Volume per atom and density of elemental crystals

The volume per atom and density given below for 9 elemental crystals come from calculations with r2SCAN in the unnamed code.

```
crystal  structure  volume per atom (Å³)  density (g/cm³)
Pt           Pm-3m                  17.6            18.36
Ru            Cmce                  14.5            11.56
In            R-3m                  26.4             7.22
Ga           I-43d                  17.9             6.47
Ge            Cmmm                  18.7             6.45
Y         P6_3/mmc                  33.4             4.42
B           P4/mmm                   8.8             2.04
K             Cmce                  80.3             0.81
H           I4/mmm                  15.6             0.11
```

Across this set, knowing the volume per atom of a crystal says little about its density. Mean atomic mass in u divided by volume per atom in Å³, multiplied by 1.6605, gives the density in g/cm³.